Table of mean nearest-neighbour distance and density for crystals that contain indium

The following table covers 10 crystals that contain indium and gives their mean nearest-neighbour distance and density as calculated with PBEsol in Quantum ESPRESSO. The calculations do not produce the mean atomic mass. The formula determines it.

| crystal | mean nearest-neighbour distance (Å) | density (g/cm³) | mean atomic mass (u) |
|---|---|---|---|
| In2CuAg9Sn4 (Cm) | 2.8511 | 9.6 | 108.68 |
| In2Ni3Ag (P-6m2) | 2.5669 | 8.7 | 85.60 |
| AlIn3N4 (C2/m) | 2.1567 | 7.7 | 53.43 |
| Ti3InN4 (Pm-3m) | 2.1668 | 6.4 | 39.31 |
| In2PN (P3m1) | 2.2620 | 5.7 | 68.66 |
| ZnIn2Se4 (I-4) | 2.5000 | 5.5 | 87.27 |
| Al2GaIn5Se8 (C2) | 2.5882 | 5.4 | 83.10 |
| In4SbAsP2 (P-42m) | 2.6087 | 5.3 | 89.74 |
| Sc2InN3 (Cmcm) | 2.1301 | 5.0 | 41.13 |
| Al2InB3N6 (P3m1) | 1.6690 | 4.5 | 23.77 |

At 2.8511 Å, the mean nearest-neighbour distance of In2CuAg9Sn4 is the largest in the set. Al2InB3N6 has the smallest, 1.6690 Å. The mean atomic mass and the mean nearest-neighbour distance mostly increase together across the table. The trend fails for ZnIn2Se4 against Al2GaIn5Se8: ZnIn2Se4 leads in mean atomic mass (87.27 u against 83.10 u), but its mean nearest-neighbour distance is smaller (2.5000 Å against 2.5882 Å).